The density and mean nearest-neighbour distance of 10 crystals of three elements were obtained from MACE-MPA-0 calculations performed with MACE and are collected in the table. The mean atomic mass is not a result of the calculations but follows directly from the chemical formula.

| crystal | density (g/cm³) | mean atomic mass (u) | mean nearest-neighbour distance (Å) |
|---|---|---|---|
| AuPdSn2 (P-31m) | 10.106 | 135.2 | 2.80 |
| ZnNi3Ru2 (P4/mmm) | 9.994 | 73.9 | 2.57 |
| CeNiSn (P6_3/mmc) | 8.078 | 105.8 | 2.82 |
| HfSnO4 (P-42_1m) | 7.907 | 60.2 | 2.09 |
| Zn2TeS (P3m1) | 4.862 | 72.6 | 2.44 |
| BaMoO4 (I4_1/a) | 4.678 | 49.5 | 1.97 |
| MgSnSb2 (R3m) | 4.609 | 96.6 | 2.81 |
| Y2Sc4O9 (R3) | 4.527 | 33.4 | 2.12 |
| Ti4AlSi3 (Pm) | 4.149 | 37.8 | 2.49 |
| MgZn3S4 (Cm) | 3.451 | 43.6 | 2.37 |

A higher mean atomic mass is, in most cases, accompanied by a larger mean nearest-neighbour distance. A departure from this tendency is seen for HfSnO4 and Ti4AlSi3. Although the mean atomic mass of HfSnO4 (60.2 u) is higher than that of Ti4AlSi3 (37.8 u), its mean nearest-neighbour distance is smaller, at 2.09 Å against 2.49 Å. The mean nearest-neighbour distance ranges from 1.97 Å for BaMoO4 to 2.82 Å for CeNiSn.